# A table of maximum zone-centre phonon frequency without LO shift, density and mean nearest-neighbour distance for crystals that contain yttrium

Using WC in GPAW, we calculated the maximum zone-centre phonon frequency without LO shift, density and mean nearest-neighbour distance of 8 crystals that contain yttrium, and the results are listed below. The column for mean atomic mass is taken from the formula of each crystal, not from the calculations.

```
crystal     structure  max. phonon at Γ, no LO shift (cm⁻¹)  density (g/cm³)  mean nearest-neighbour distance (Å)  mean atomic mass (u)
YHg         CsCl type                                   102            9.701                               3.1810                 144.7
YPb3       Cu3Au type                                   123           10.633                               3.3978                 177.6
YCu         CsCl type                                   146            6.293                               2.9674                  76.2
YZn         CsCl type                                   148            5.888                               3.0460                  77.1
YSn3       Cu3Au type                                   151            7.363                               3.2861                 111.3
YNiBi    half-Heusler                                   186            9.059                               2.7688                 118.9
YSe         rock salt                                   213            6.047                               2.8459                  83.9
YGa2N3           Immm                                   605            6.650                               2.1414                  45.1
```

There is a general tendency for the mean nearest-neighbour distance to be smaller in crystals whose maximum zone-centre phonon frequency without LO shift is higher. Counterexample: YSn3, maximum zone-centre phonon frequency without LO shift 151 cm⁻¹, mean nearest-neighbour distance 3.2861 Å, against YCu, maximum zone-centre phonon frequency without LO shift 146 cm⁻¹, mean nearest-neighbour distance 2.9674 Å. The maximum zone-centre phonon frequency without LO shift is higher for YSn3, the mean nearest-neighbour distance larger.